### Crystals that contain zinc: density of states near the Fermi level and Fermi velocity

This table gives calculated density of states near the Fermi level and Fermi velocity for 6 crystals that contain zinc. The method is r2SCAN+D3(BJ), and the calculations were done in GPAW. The crystal structures were relaxed beforehand with r2SCAN. The mean atomic mass is not a calculated result. It follows from the chemical formula.

```
crystal           DOS within 0.2 eV of the Fermi level (states/eV per atom)  mean atomic mass (u)  mean Fermi velocity (×10⁵ m/s)
ZnCuO2 (P3m1)                                                          0.66                 40.23                            2.24
ZnCuS2 (P3m1)                                                          0.47                 48.26                            3.96
ZnSe (rock salt)                                                       0.27                 72.18                            4.23
ZnPbSeS (P4/mmm)                                                       0.19                 95.90                            7.29
ZnCuTe2 (P3m1)                                                         0.48                 96.03                            4.74
LuZn (CsCl type)                                                       0.63                120.17                            5.44
```

The Fermi velocity mostly follows the mean atomic mass. A higher mean atomic mass usually comes with a higher Fermi velocity. Compare ZnCuTe2 with ZnPbSeS. With 96.03 u against 95.90 u, ZnCuTe2 has the higher mean atomic mass. Its Fermi velocity, however, is lower, at 4.74 ×10⁵ m/s against 7.29 ×10⁵ m/s. The mean atomic mass of ZnPbSeS is 95.90 u, close to the 96.03 u of ZnCuTe2. The Fermi velocity, however, is 7.29 ×10⁵ m/s for ZnPbSeS and 4.74 ×10⁵ m/s for ZnCuTe2. ZnPbSeS has the highest Fermi velocity in the table, 7.29 ×10⁵ m/s. The lowest Fermi velocity belongs to ZnCuO2, at 2.24 ×10⁵ m/s. Of the crystals listed, 3 contain copper. Their mean Fermi velocity is 3.65 ×10⁵ m/s, while the remaining crystals average 5.65 ×10⁵ m/s.